The table below lists the electron affinity, ionisation energy, minimum direct gap and surface energy of 8 films with (010) faces, all calculated with PBE in ABINIT.

| crystal | crystal structure | film | electron affinity (eV) | ionisation energy (eV) | minimum direct gap (eV) | surface energy (J/m²) |
|---|---|---|---|---|---|---|
| AlGa3As2P2(010) | Cm | 6.0 Å | 4.860 | 5.28 | 0.6 | 0.7 |
| Sc2AlIn2N5(010) | Imm2 | 4.6 Å | 2.868 | 4.06 | 1.2 | 0.8 |
| AlGa3AsP3(010) | Cm | 9.8 Å | 4.325 | 5.32 | 1.3 | 0.7 |
| AlGa2P2N(010) | Cm | 7.3 Å | 3.795 | 5.53 | 1.8 | 0.7 |
| Al2Ga2AsP3(010) | Cm | 7.8 Å | 3.892 | 5.59 | 1.9 | 0.7 |
| AlGaInP3(010) | Cm | 4.0 Å | 3.647 | 5.69 | 2.1 | 0.6 |
| RbAlO2(010) | Pna2_1 | 8.0 Å | 1.788 | 4.55 | 2.8 | 1.0 |
| CaMgF4(010) | Cmmm | 10.7 Å | 2.369 | 7.99 | 5.7 | 0.5 |

Crystals with a larger electron affinity mostly have a smaller minimum direct gap. Al2Ga2AsP3(010) and Sc2AlIn2N5(010) go against this. Although Al2Ga2AsP3(010) has the larger electron affinity of the two (3.892 eV and 2.868 eV), its minimum direct gap of 1.9 eV is larger than the 1.2 eV of Sc2AlIn2N5(010).

Of all the crystals in the table, CaMgF4(010) has the largest minimum direct gap, 5.7 eV, and AlGa3As2P2(010) the smallest, 0.6 eV. If we take the 5 crystals that contain gallium, their minimum direct gap averages 1.5 eV. For the rest of the table the average is 3.2 eV.